Calculations with LDA in GPAW give the band gaps of the 19 crystals of space group C222 listed here. The crystal structures had been relaxed with PBE before these calculations. Unlike the other columns, the mean atomic mass is not calculated but taken from the formula of each crystal.

| crystal | band gap (eV) | mean atomic mass (u) |
|---|---|---|
| Ta2NbSi6 | 0.000 | 69.26 |
| W2MoSi6 | 0.000 | 70.24 |
| Fe2SeS | 0.000 | 55.68 |
| Ge2Te6C | 0.000 | 102.54 |
| Ga2In4As4PN | 0.000 | 78.62 |
| CuPdSn8 | 0.000 | 111.96 |
| AuHgSn8 | 0.000 | 134.72 |
| Sn2Se6C | 0.000 | 80.36 |
| Cr2MoSi6 | 0.177 | 40.94 |
| Zn5Te2SeS2 | 0.745 | 72.52 |
| Al4Ga2SbAs4P | 0.855 | 58.32 |
| ZrGe3O8 | 2.154 | 36.43 |
| Si2SnO6 | 3.022 | 30.10 |
| Ti2GeO6 | 3.602 | 29.37 |
| HfTi2O6 | 3.631 | 41.14 |
| ZrHf3O8 | 4.082 | 62.89 |
| Zr2GeO6 | 4.303 | 39.01 |
| HfSi2O6 | 4.706 | 36.74 |
| ZrSi2O6 | 4.777 | 27.04 |

As a rule, a larger band gap goes with a lower mean atomic mass, though the pattern is not strict. Zn5Te2SeS2 and Fe2SeS go against this tendency. The band gap of Zn5Te2SeS2 is larger (0.745 eV against 0.000 eV), while its mean atomic mass is higher: 72.52 u against 55.68 u. On average, the band gap is 3.785 eV for the 8 crystals that contain oxygen and 0.162 eV for the rest.